Worked example: net spin moment per atom and density of crystals of two elements

The table lists the net spin moment per atom and density of 11 crystals of two elements. All values were calculated with PBE+U in VASP.

```
crystal           net moment per atom (μB)  density (g/cm³)
GdS (rock salt)                        3.6             7.13
MnO (rock salt)                        2.5             5.10
FeO (rock salt)                        2.0             5.97
HoBi (rock salt)                       1.9             9.49
CoO (rock salt)                        1.5             6.50
HoB2 (P6/mmm)                          1.4             8.65
FeF3 (ReO3 type)                       1.2             3.19
VO2 (P4_2/mnm)                         0.3             4.49
NiF2 (rutile)                          0.0             4.73
CoF2 (rutile)                          0.0             4.45
MnF2 (rutile)                          0.0             3.77
```

The density ranges from 3.19 g/cm³ for FeF3 to 9.49 g/cm³ for HoBi. Crystals with a higher density mostly have a larger net spin moment per atom as well.

The trend fails for HoB2 and MnO. Their density values are 8.65 g/cm³ and 5.10 g/cm³. Their net spin moment per atom values are 1.4 μB and 2.5 μB. The net spin moment per atom of HoB2 is smaller, although its density is higher. Split the table in two. The 4 crystals that contain fluorine have a mean density of 4.04 g/cm³. The rest have 6.76 g/cm³.